### Table of formation energy, mean nearest-neighbour distance and density for crystals that contain tin

This page collects the formation energy, mean nearest-neighbour distance and density of 12 crystals that contain tin, as calculated with PBE in VASP 6.6.1. The column for mean atomic mass is derived from the formula alone and is not a calculated result.

| crystal | structure | mean atomic mass (u) | formation energy (eV/atom) | mean nearest-neighbour distance (Å) | density (g/cm³) |
|---|---|---|---|---|---|
| BaSr2TiSn2O9 | P-3m1 | 49.46 | −2.5056 | 2.179 | 6.049 |
| CdCuSn2O4 | Imm2 | 59.67 | −0.9101 | 2.084 | 5.416 |
| Ba4Sn5PbO15 | P4/mmm | 63.60 | −2.0053 | 2.257 | 7.251 |
| SnPbO3 | R32 | 74.78 | −1.3179 | 2.187 | 8.038 |
| ZnSnAs2 | P3m1 | 83.48 | −0.1414 | 2.549 | 5.258 |
| LiPd2Sn | Heusler | 84.62 | −0.6424 | 2.750 | 8.774 |
| Nb2VSn | Ama2 | 88.87 | −0.1080 | 2.644 | 8.326 |
| Ge2Sn2TeSe3 | Pmmm | 93.40 | −0.2266 | 2.955 | 5.814 |
| Cu4SnSb10 | R3m | 106.03 | 0.1601 | 2.568 | 5.325 |
| Sn2Pb3SeS4 | Cm | 106.62 | −0.4879 | 2.926 | 6.585 |
| In3Pd3Sn2 | R3m | 112.64 | −0.2375 | 2.819 | 8.225 |
| CsRbSnI6 | F-43m | 122.05 | −1.0226 | 3.201 | 4.262 |

The table shows no clear relationship between the density and the mean atomic mass. Because PBE generally overestimates volumes a little, the densities it gives are slightly too low.